Formation energy, density and volume per atom of crystals of space group P4/nmm

For 11 crystals of space group P4/nmm, the table gives formation energy, density and volume per atom as calculated with PET-MAD-S 1.6 in UPET.

| crystal | formation energy (eV/atom) | density (g/cm³) | volume per atom (Å³) |
|---|---|---|---|
| TaPd | -0.371 | 14.6 | 16.4 |
| CuW | 0.310 | 14.6 | 14.1 |
| TaNb | -0.002 | 12.5 | 18.2 |
| TaVN | -1.011 | 11.8 | 11.5 |
| ThCu2Pb2 | -0.082 | 11.5 | 22.3 |
| ThCu2Sn2 | -0.362 | 9.5 | 20.8 |
| ZrAg | -0.127 | 8.2 | 20.1 |
| ZrCuSiP | -0.794 | 5.8 | 15.2 |
| BaIF | -3.310 | 5.4 | 29.2 |
| SrSnP | -0.876 | 4.6 | 28.6 |
| NaCdSi | 0.105 | 3.9 | 23.1 |

- At 29.2 Å³, the volume per atom of BaIF is the largest in the table. At 11.5 Å³, that of TaVN is the smallest.
- As a rule, where the density is higher, the volume per atom is smaller.
- Against this tendency, ThCu2Pb2 has a higher density than ZrCuSiP (11.5 g/cm³ against 5.8 g/cm³) and yet a larger volume per atom (22.3 Å³ against 15.2 Å³).
- The 3 crystals that contain tantalum have a mean volume per atom of 15.4 Å³, the others one of 21.7 Å³.